## Results for films with (10-10) faces: electron affinity and band gap

The table lists 8 films with (10-10) faces with their electron affinity and band gap. All values were calculated with PBEsol in VASP.

```
crystal             crystal structure              film  electron affinity (eV)  band gap (eV)
SiGe3(10-10)                   P6_3mc  13.7 Å, H-capped                    3.74            0.6
In6SbAs2P3(10-10)                P31m            19.2 Å                    4.28            0.5
Zn6As3BrCl2(10-10)               P31m            12.3 Å                    4.26            0.6
SiGe(10-10)                  wurtzite  16.9 Å, H-capped                    3.71            0.6
GaP(10-10)                   wurtzite            13.3 Å                    3.96            1.2
SnC(10-10)                   wurtzite   6.1 Å, H-capped                    2.32            2.3
GaInCu2O4(10-10)                P-3m1             8.2 Å                    4.69            0.4
LiBr(10-10)                  wurtzite             3.6 Å                    1.88            5.3
```

At the top of the range in electron affinity is GaInCu2O4(10-10), with 4.69 eV. At the bottom is LiBr(10-10), with 1.88 eV. In general, a larger band gap goes with a smaller electron affinity. An exception to the trend: GaP(10-10) has a larger band gap than SiGe(10-10) (1.2 eV against 0.6 eV), but a larger electron affinity (3.96 eV against 3.71 eV).